**Crystals that contain cobalt: density, volume per atom and minimum direct gap**

For 6 crystals that contain cobalt, the table reports the density, volume per atom and minimum direct gap. These are calculated values: Quantum ESPRESSO 7.5 was used with PBE throughout.

```
crystal	structure	density (g/cm³)	volume per atom (Å³)	minimum direct gap (eV)
Co3O4	Fd-3m	6.017	9.494	0.3
CoCuSeO	R3m	6.250	14.443	0.6
ZrCoAs	half-Heusler	7.506	16.597	1.9
Zr4Co4Sb3P	P-43m	7.622	18.097	1.3
Zr4Co4Sb3As	P-43m	7.838	18.375	1.3
Zr2Co2BiSb	R3m	8.984	19.440	1.0
```

Sorted by volume per atom, the crystals stand in exactly the same order as sorted by density, without exception. The mean density is 8.148 g/cm³ for the 3 crystals that contain antimony and 6.591 g/cm³ for all the others.